We begin with a table of 14 films with (001) faces and their surface energy, band gap, electron affinity and ionisation energy. The values come from calculations with LDA, carried out in Quantum ESPRESSO.

<table>
<tr><th>crystal</th><th>crystal structure</th><th>film</th><th>surface energy (J/m²)</th><th>band gap (eV)</th><th>electron affinity (eV)</th><th>ionisation energy (eV)</th></tr>
<tr><td>LiF(001)</td><td>rock salt</td><td>5.9 Å</td><td>0.5</td><td>7.149</td><td>0.869</td><td>8.0</td></tr>
<tr><td>NaF(001)</td><td>rock salt</td><td>4.5 Å</td><td>0.4</td><td>5.839</td><td>1.332</td><td>7.2</td></tr>
<tr><td>RbF(001)</td><td>rock salt</td><td>5.5 Å</td><td>0.2</td><td>4.990</td><td>1.006</td><td>6.0</td></tr>
<tr><td>ZrO2(001)</td><td>P2_1/c</td><td>7.8 Å</td><td>1.8</td><td>3.733</td><td>3.711</td><td>7.4</td></tr>
<tr><td>SiO2(001)</td><td>P4_12_12</td><td>8.5 Å</td><td>2.3</td><td>3.696</td><td>4.474</td><td>8.2</td></tr>
<tr><td>CaMoO4(001)</td><td>I4_1/a</td><td>5.5 Å</td><td>0.6</td><td>3.678</td><td>3.935</td><td>7.6</td></tr>
<tr><td>WPbO4(001)</td><td>I4_1/a</td><td>8.7 Å</td><td>0.5</td><td>2.717</td><td>4.239</td><td>7.0</td></tr>
<tr><td>SrS(001)</td><td>rock salt</td><td>8.9 Å</td><td>0.5</td><td>2.266</td><td>2.459</td><td>4.7</td></tr>
<tr><td>ZrSO(001)</td><td>P2_13</td><td>5.6 Å</td><td>1.5</td><td>2.204</td><td>3.432</td><td>5.6</td></tr>
<tr><td>AlGaInN3(001)</td><td>P2_1</td><td>14.6 Å</td><td>2.2</td><td>1.696</td><td>4.652</td><td>6.3</td></tr>
<tr><td>AlGaO3(001)</td><td>C2/m</td><td>11.0 Å</td><td>2.4</td><td>1.623</td><td>5.482</td><td>7.1</td></tr>
<tr><td>TiO2(001)</td><td>P4_2/mnm</td><td>4.4 Å</td><td>2.4</td><td>1.427</td><td>4.213</td><td>5.6</td></tr>
<tr><td>Sc2AlN3(001)</td><td>Cmcm</td><td>6.5 Å</td><td>1.4</td><td>0.643</td><td>3.254</td><td>3.9</td></tr>
<tr><td>PbS(001)</td><td>rock salt</td><td>14.6 Å</td><td>0.3</td><td>0.568</td><td>3.859</td><td>4.4</td></tr>
</table>

There is a tendency in the table for the surface energy to be higher where the electron affinity is larger. The tendency is not without exceptions. Compare WPbO4(001) with ZrO2(001): the electron affinity of WPbO4(001), 4.239 eV, is larger than the 3.711 eV of ZrO2(001), and yet the surface energy of WPbO4(001), 0.5 J/m², is lower than that of ZrO2(001), 1.8 J/m². On average, the electron affinity is 1.069 eV for the 3 crystals that contain fluorine and 3.974 eV for the rest. Among the crystals in the table, AlGaO3(001) has the largest electron affinity (5.482 eV), and LiF(001) has the smallest electron affinity (0.869 eV). Although WPbO4(001) and TiO2(001) differ little in electron affinity (4.239 eV against 4.213 eV), their surface energies are clearly apart: 0.5 J/m² against 2.4 J/m².